# Computed gap between filled and empty levels and maximum atomic spin moment for point defects in crystals that contain silicon

What follows are the calculated gap between filled and empty levels and maximum atomic spin moment of 18 point defects in crystals that contain silicon. The method was TASK, and the program was VASP. These calculations start from structures relaxed with r2SCAN.

| crystal | crystal structure | defect | gap between filled and empty levels (eV) | max. spin moment of an atom (μB) |
|---|---|---|---|---|
| SiGeN2O | Cc | 25% Ga | 0.000 | 0.28 |
| BeSiN2 | Pna2_1 | In-doped, cell of 32 atoms | 0.000 | 0.22 |
| YSiTe3 | – | Y vacancy, sheet, cell of 39 atoms | 0.000 | 0.24 |
| Si3N4 | P31c | In-doped, cell of 28 atoms | 0.000 | 0.22 |
| Cd2Si2As3P | C2 | Ge-doped, cell of 32 atoms | 0.322 | 0.28 |
| SrSiO3 | C2/c | B-doped, cell of 30 atoms | 1.085 | 0.43 |
| CdSiN2 | Pna2_1 | C-doped, cell of 32 atoms | 0.597 | 0.32 |
| SiGe4SnN8 | I-4 | In-doped, cell of 28 atoms | 0.343 | 0.39 |
| SiO2 | P4_12_12 | Pd-doped, cell of 24 atoms | 0.300 | 0.80 |
| MgSiO3 | C2/c | 12.5% Sb | 1.244 | 0.26 |
| In2Si2O7 | C2/m | 25% Nb | 0.000 | 0.77 |
| HfSiO4 | I4_1/amd | 25% Na | 0.000 | 0.47 |
| SiGe3Sn2N8 | R3m | Ge vacancy, cell of 27 atoms | 0.000 | 0.62 |
| Mg2SiO4 | P-3m1 | Ga-doped, cell of 42 atoms | 0.031 | 0.19 |
| CdSiP2 | I-42d | Bi-doped, cell of 40 atoms | 0.103 | 0.26 |
| SiGe5N8 | Pm | Ge vacancy (site 3 of 5), cell of 27 atoms | 0.505 | 0.70 |
| ZnAg2SiTe4 | I-4 | Bi-doped, cell of 40 atoms | 0.158 | 0.12 |
| MgSiN2 | Pna2_1 | V-doped, cell of 32 atoms | 0.714 | 1.07 |

Among the crystals, 3 contain magnesium. Their mean gap between filled and empty levels is 0.663 eV, compared with 0.228 eV for the others. The gap between filled and empty levels and the maximum atomic spin moment do not follow each other in any obvious way.